Table of band gaps for crystals that contain fluorine

The table below lists the band gaps I have calculated so far for 6 crystals that contain fluorine, using PBEsol+U in Quantum ESPRESSO. For the structures I used geometries previously relaxed with PBEsol. The mean atomic mass in the table is not a calculated result. It follows directly from the formula of each crystal.

| crystal | structure | band gap (eV) | mean atomic mass (u) |
|---|---|---|---|
| CsRbMnF6 | F-43m | 3.006 | 43.0 |
| CsKMnF6 | F-43m | 2.996 | 37.9 |
| CsNaMnF6 | F-43m | 2.957 | 36.1 |
| Zn3Br4F2 | I4/mmm | 1.734 | 61.5 |
| ZnCd2Br4F2 | I4/mmm | 1.709 | 72.0 |
| Cd3Br4F2 | I4/mmm | 1.693 | 77.2 |

CsRbMnF6 comes out with the largest band gap in the table, 3.006 eV, while the smallest band gap, 1.693 eV, belongs to Cd3Br4F2. Broadly, a crystal with a higher mean atomic mass has a smaller band gap in these results. I note an exception in CsRbMnF6 compared with CsNaMnF6: its mean atomic mass is higher (43.0 u versus 36.1 u), while its band gap is larger (3.006 eV versus 2.957 eV).